The table below lists the distance to the site's neighbours and density of states near the Fermi level of 6 point defects in crystals that contain titanium, all calculated with PBE in SIESTA.

```
crystal   crystal structure                                            defect  mean distance to neighbours (Å)  DOS within 0.4 eV of the Fermi level (states/eV per atom)
TiCoSi                P-62m                                          16.7% As                           2.4758                                                      0.787
TiCl3                     –                                   12.5% Pb, sheet                           2.8607                                                      0.636
Ti2NbCN2               Immm                                             10% P                           2.3589                                                      0.392
TiBr3                     –                                   16.7% Se, sheet                           2.4308                                                      0.362
HfTi2CN2               P3m1  12.5% Nb, +1% biaxial strain in the (0001) plane                           2.2096                                                      0.353
TiRuO4                 Cmmm                                           12.5% N                           1.9757                                                      0.332
```

The highest density of states near the Fermi level in the table belongs to TiCoSi with 16.7% As, at 0.787 states/eV per atom, and the lowest density of states near the Fermi level to TiRuO4 with 12.5% N, at 0.332 states/eV per atom. Where the density of states near the Fermi level is higher, the distance to the site's neighbours is usually larger too. One pair that goes against it is TiCoSi with 16.7% As and TiCl3 with 12.5% Pb. Although TiCoSi with 16.7% As has the higher density of states near the Fermi level, 0.787 states/eV per atom compared with 0.636 states/eV per atom, its distance to the site's neighbours of 2.4758 Å is smaller than the 2.8607 Å of TiCl3 with 12.5% Pb.